## Properties of crystals that contain iridium: degree of spin polarisation near the Fermi level and net spin moment per atom

Listed here are degree of spin polarisation near the Fermi level and net spin moment per atom for 7 crystals that contain iridium. The values were obtained from calculations with r2SCAN in the unnamed code. All structures had previously been relaxed using PBEsol. Values of mean atomic mass are taken from the formula and were not calculated.

```
crystal             mean atomic mass (u)  degree of spin polarisation (%)  net moment per atom (μB)
TaCoIr (Imma)                      144.0                             22.7                      0.52
Mn2IrGe (F-43m)                     93.7                             56.2                      1.77
CoIrMo (Imma)                      115.7                             23.9                      0.55
CoIrW (Imma)                       145.0                             27.5                      0.53
Co3Rh2Ir (Cm)                       95.8                             20.2                      1.28
FeNi3PtIr3 (P-4m2)                 125.5                              5.5                      0.59
MnCoIr (Imma)                      102.0                             24.2                      2.08
```

The highest degree of spin polarisation near the Fermi level in the table is found for Mn2IrGe (56.2 %), the lowest for FeNi3PtIr3 (5.5 %). No clear relation between the degree of spin polarisation near the Fermi level and the net spin moment per atom is seen in this table. Although the degree of spin polarisation near the Fermi level is almost equal for CoIrMo (23.9 %) and MnCoIr (24.2 %), the net spin moment per atom differs clearly, at 0.55 μB against 2.08 μB.